**Formation energy, density, mean nearest-neighbour distance and Fermi velocity in a set of crystals of space group P4/mmm that contain antimony**

The table below lists the formation energy, density, mean nearest-neighbour distance and Fermi velocity of 7 crystals of space group P4/mmm that contain antimony, all calculated with PBEsol in VASP.

```
crystal  formation energy (eV/atom)  density (g/cm³)  mean nearest-neighbour distance (Å)  mean Fermi velocity (×10⁵ m/s)
InAg2Sb                      0.0737            9.035                               3.0611                            9.49
In2SbP                       0.0882            6.570                               2.8814                            7.54
InPd2Sb                     −0.3713           10.332                               2.8634                            6.80
InAu2Sb                      0.0153           12.589                               3.0048                            8.83
GaInSbN                      0.6102            7.299                               2.5782                            6.60
BiSb                         0.0641            8.773                               3.1401                           14.09
InCu2Sb                      0.2187            8.474                               2.8790                            9.86
```

If we compare the formation energy with the density, the one generally rises as the other falls, though not in every case. One exception is InAg2Sb compared with BiSb. Although the formation energy of InAg2Sb is higher, at 0.0737 eV/atom against 0.0641 eV/atom, its density of 9.035 g/cm³ is higher than the 8.773 g/cm³ of BiSb. No crystal in the table exceeds GaInSbN in formation energy, which reaches 0.6102 eV/atom there, and none falls below InPd2Sb, at −0.3713 eV/atom.